A survey of volume per atom, density and density of states near the Fermi level in crystals of two elements

For 8 crystals of two elements we collect here the volume per atom, density and density of states near the Fermi level, obtained from calculations with PBEsol in Quantum ESPRESSO 7.5. Unlike the other columns, the mean atomic mass is not calculated but read off from the formula.

```
crystal  structure  mean atomic mass (u)  volume per atom (Å³)  density (g/cm³)  DOS within 0.2 eV of the Fermi level (states/eV per atom)
Nb2Se5        P2/m                 82.95                 27.45            5.019                                                      0.638
ScCo5       P6/mmm                 56.60                 12.45            7.551                                                      1.425
ZrAg2       I4/mmm                102.32                 18.31            9.281                                                      0.534
FePd     CsCl type                 81.13                 13.54            9.949                                                      1.452
FeRu3     P6_3/mmc                 89.76                 12.49           11.933                                                      0.862
W3Mo5           C2                128.91                 15.44           13.864                                                      0.568
PdPt3        Fm-3m                172.91                 15.00           19.141                                                      0.952
TaW6          C2/m                183.43                 15.89           19.171                                                      0.366
```

The density and the mean atomic mass broadly go together: where the density is higher, the mean atomic mass is usually higher as well. A counterexample is provided by ScCo5 and Nb2Se5. With a density of 7.551 g/cm³, ScCo5 lies above Nb2Se5 at 5.019 g/cm³, but its mean atomic mass, at 56.60 u, is lower than the 82.95 u found for Nb2Se5. The volume per atom explains the result. It is 27.45 Å³ for Nb2Se5 and 12.45 Å³ for ScCo5, and this difference more than makes up for the heavier atoms of Nb2Se5, so Nb2Se5 has the lower density. The density is highest for TaW6 (19.171 g/cm³) and lowest for Nb2Se5 (5.019 g/cm³).